We begin with a table of 16 films that contain aluminium and their band gap, ionisation energy and electron affinity. The values come from calculations with LAK, carried out in VASP 6.6.1. These calculations start from structures that had been relaxed with PBE, not with the method used for the values themselves.

```json
[
  {"crystal": "AlInP2(11-20)", "crystal structure": "R3m", "film": "6.1 Å", "band gap (eV)": 1.036, "ionisation energy (eV)": 5.73, "electron affinity (eV)": 4.696},
  {"crystal": "Al2GaSb2As(11-20)", "crystal structure": "P3m1", "film": "8.6 Å", "band gap (eV)": 1.210, "ionisation energy (eV)": 5.08, "electron affinity (eV)": 3.868},
  {"crystal": "Al2BiAs(11-20)", "crystal structure": "P3m1", "film": "6.4 Å", "band gap (eV)": 0.491, "ionisation energy (eV)": 4.77, "electron affinity (eV)": 4.282},
  {"crystal": "AlB3N4(11-20)", "crystal structure": "P3m1", "film": "6.8 Å", "band gap (eV)": 2.634, "ionisation energy (eV)": 5.58, "electron affinity (eV)": 2.949},
  {"crystal": "AlInAs2(11-20)", "crystal structure": "R3m", "film": "8.4 Å", "band gap (eV)": 1.707, "ionisation energy (eV)": 5.47, "electron affinity (eV)": 3.762},
  {"crystal": "AlGa2As3(100)", "crystal structure": "I-4m2", "film": "10.2 Å", "band gap (eV)": 1.363, "ionisation energy (eV)": 5.39, "electron affinity (eV)": 4.024},
  {"crystal": "Al2SbP(11-20)", "crystal structure": "R3m", "film": "8.3 Å", "band gap (eV)": 1.353, "ionisation energy (eV)": 5.33, "electron affinity (eV)": 3.979},
  {"crystal": "TaAlO4(110)", "crystal structure": "C2/m", "film": "3.6 Å", "band gap (eV)": 4.727, "ionisation energy (eV)": 7.68, "electron affinity (eV)": 2.950},
  {"crystal": "Al5B5As8P2(11-20)", "crystal structure": "–", "film": "9 Å, P at the surface", "band gap (eV)": 0.817, "ionisation energy (eV)": 5.27, "electron affinity (eV)": 4.455},
  {"crystal": "Al2SbAs(11-20)", "crystal structure": "R3m", "film": "8.5 Å", "band gap (eV)": 1.353, "ionisation energy (eV)": 5.29, "electron affinity (eV)": 3.940},
  {"crystal": "AlAs(110)", "crystal structure": "zinc blende", "film": "4.1 Å", "band gap (eV)": 2.410, "ionisation energy (eV)": 5.93, "electron affinity (eV)": 3.523},
  {"crystal": "Al3Ga3Bi2SbAs3(010)", "crystal structure": "Cm", "film": "6.4 Å", "band gap (eV)": 0.438, "ionisation energy (eV)": 4.92, "electron affinity (eV)": 4.481},
  {"crystal": "Al2AsP(11-20)", "crystal structure": "P3m1", "film": "11.9 Å", "band gap (eV)": 2.212, "ionisation energy (eV)": 5.83, "electron affinity (eV)": 3.618},
  {"crystal": "Al3As2P(010)", "crystal structure": "Imm2", "film": "12.0 Å", "band gap (eV)": 1.693, "ionisation energy (eV)": 5.79, "electron affinity (eV)": 4.099},
  {"crystal": "Al2GaAs2P(010)", "crystal structure": "Imm2", "film": "6.0 Å", "band gap (eV)": 0.957, "ionisation energy (eV)": 5.69, "electron affinity (eV)": 4.733},
  {"crystal": "Al4SbAsP2(010)", "crystal structure": "Cm", "film": "10.1 Å", "band gap (eV)": 1.219, "ionisation energy (eV)": 5.50, "electron affinity (eV)": 4.278}
]
```

If we compare the band gap with the electron affinity, we see a general tendency for a larger band gap to come with a smaller electron affinity. The tendency is not without exceptions. Compare Al3As2P(010) with Al2GaSb2As(11-20): the band gap of Al3As2P(010), 1.693 eV, is larger than the 1.210 eV of Al2GaSb2As(11-20), and yet the electron affinity of Al3As2P(010), 4.099 eV, is larger than that of Al2GaSb2As(11-20), 3.868 eV.